# Computed density, mean nearest-neighbour distance and lattice parameter b of crystals of space group Immm that contain carbon

We run SIESTA with LDA on 14 crystals of space group Immm that contain carbon and report their calculated density, mean nearest-neighbour distance and lattice parameter b in the table. Unlike the other columns, the mean atomic mass depends only on the formula.

| crystal | mean atomic mass (u) | density (g/cm³) | mean nearest-neighbour distance (Å) | b (Å) |
|---|---|---|---|---|
| Sc3FeC4 | 30 | 4.70 | 1.855 | 4.279 |
| Sc3CoC4 | 30 | 4.76 | 1.856 | 4.274 |
| Sc3NiC4 | 30 | 4.73 | 1.857 | 4.305 |
| Sc3RuC4 | 35 | 5.36 | 1.868 | 4.461 |
| Sc3IrC4 | 47 | 6.98 | 1.870 | 4.402 |
| NbV3SiC3 | 39 | 6.05 | 2.078 | 4.494 |
| KC | 26 | 1.76 | 2.093 | 5.891 |
| Nb2WCN2 | 68 | 10.90 | 2.156 | 4.342 |
| TaNb2CN2 | 68 | 10.66 | 2.170 | 4.382 |
| NbMo3SiC3 | 56 | 7.99 | 2.179 | 4.563 |
| ZrNb2CN2 | 53 | 7.95 | 2.201 | 4.463 |
| Ta2NbC3 | 82 | 12.58 | 2.203 | 4.420 |
| Ta3NbSiC3 | 87 | 11.99 | 2.220 | 4.622 |
| Zr3CN2 | 52 | 7.24 | 2.281 | 4.569 |

The lattice parameter b reaches its maximum for KC (5.891 Å) and its minimum for Sc3CoC4 (4.274 Å). Crystals with a larger lattice parameter b mostly have a larger mean nearest-neighbour distance as well. One exception involves KC and Ta2NbC3. The lattice parameter b of KC is larger (5.891 Å against 4.420 Å), but its mean nearest-neighbour distance is smaller (2.093 Å against 2.203 Å).